**Crystals of two elements: density and minimum optical phonon frequency**

MACE-MPA-0 calculations in MACE gave the density and minimum optical phonon frequency listed here for 7 crystals of two elements.

```
crystal	structure	density (g/cm³)	min. optical phonon at Γ (cm⁻¹)
FeS	NiAs type	5.9	-30
NiGe	Pnma	7.9	96
Fe2Ge3	P-4c2	8.1	-27
Zr2Au	I4/mmm	10.0	90
Ni3Bi4	C2/m	11.2	58
Co2Ir	C2/c	14.1	107
WMo	Cmme	14.6	102
```

On the whole, the minimum optical phonon frequency is higher where the density is higher. One exception is Ni3Bi4 compared with NiGe: a higher density (11.2 g/cm³ against 7.9 g/cm³), but a lower minimum optical phonon frequency (58 cm⁻¹ against 96 cm⁻¹). Of all entries, WMo has the highest density (14.6 g/cm³) and FeS the lowest density (5.9 g/cm³).

In this table a negative frequency denotes an imaginary mode. Its presence means the structure is unstable as given.